### Formation energy and density of states near the Fermi level across crystals of three elements

The table lists formation energy and density of states near the Fermi level for 10 crystals of three elements. All values were calculated with TPSS in VASP 6.6.1.

```
crystal	formation energy (eV/atom)	DOS within 0.2 eV of the Fermi level (states/eV per atom)
Zr2HfN3 (P-3m1)	-1.86	0.310
Sc4CN3 (Pm-3m)	-1.58	0.237
Al4Pt3Rh (R3)	-0.99	0.458
TiTaN (P4/nmm)	-0.82	0.944
TaCrN (P4/nmm)	-0.80	0.363
TaAlN (P4/nmm)	-0.59	0.364
BaCdPt (P-6m2)	-0.49	0.356
Ti3MoSi4 (Pmmm)	-0.49	0.595
Ru2SiGe3 (P3m1)	0.14	0.520
WSiC2 (P3m1)	0.26	0.287
```

No clear trend links the formation energy to the density of states near the Fermi level here. For formation energy, WSiC2 leads with 0.26 eV/atom. Zr2HfN3 comes last with −1.86 eV/atom.